## Films with (100) faces: ionisation energy and minimum direct gap

The table lists ionisation energy and minimum direct gap for 10 films with (100) faces. All values were obtained from LDA calculations in CP2K.

```
crystal	crystal structure	film	ionisation energy (eV)	minimum direct gap (eV)
SiGeO4(100)	P-42_1m	4.3 Å	9.03	3.38
CaSO4(100)	Cmcm	3.5 Å	7.37	5.08
MgZnGe3O8(100)	–	10 Å, Zn at the surface	7.24	3.23
Al2O3(100)	C2/m	11.5 Å	7.15	4.72
ZrO2(100)	P4_2/nmc	10.8 Å	6.07	3.37
Al3AsP2(100)	Pmn2_1	9.9 Å	5.67	1.12
Si2Ge2SnC(100)	Imm2	3.6 Å	4.99	1.10
Sc2GeS4(100)	I-4m2	7.8 Å	4.78	0.98
Si3Ge(100)	Pmn2_1	7.8 Å, H-capped	4.55	1.17
Si3Sn(100)	Pmma	8.0 Å, H-capped	4.50	0.71
```

Where the ionisation energy is higher, the minimum direct gap is usually larger too. For Si2Ge2SnC(100) and Si3Ge(100), the trend is reversed: 4.99 eV against 4.55 eV in ionisation energy, but 1.10 eV against 1.17 eV in minimum direct gap, so the minimum direct gap of Si2Ge2SnC(100) is smaller. We find the smallest minimum direct gap for Si3Sn(100), 0.71 eV, and the largest for CaSO4(100), 5.08 eV.